Energy above the bulk and mean nearest-neighbour distance of single layers

This page lists the energy above the bulk and mean nearest-neighbour distance of 9 single layers. I calculated all values with SevenNet-0+D3(BJ) in SevenNet.

| crystal | energy above the bulk (J/m²) | mean nearest-neighbour distance (Å) |
|---|---|---|
| Al2PCl | 0.14 | 2.237 |
| GeAsSe | 0.35 | 2.411 |
| TeO2 | 0.58 | 1.948 |
| Hf3SeS5 | 0.42 | 2.547 |
| WTeS | 0.65 | 2.527 |
| ZrPbBr6 | 0.17 | 2.699 |
| BiSb3Te6 | 0.43 | 3.023 |
| MoTeSe | 0.55 | 2.605 |
| MgGeBr6 | 0.15 | 2.529 |

Of all entries, WTeS has the highest energy above the bulk, at 0.65 J/m², and Al2PCl has the lowest, at 0.14 J/m². Between mean nearest-neighbour distance and energy above the bulk there is no clear pattern in this table. For WTeS the mean nearest-neighbour distance is 2.527 Å and for MgGeBr6 it is 2.529 Å, nearly the same, while the energy above the bulk is 0.65 J/m² for WTeS and 0.15 J/m² for MgGeBr6.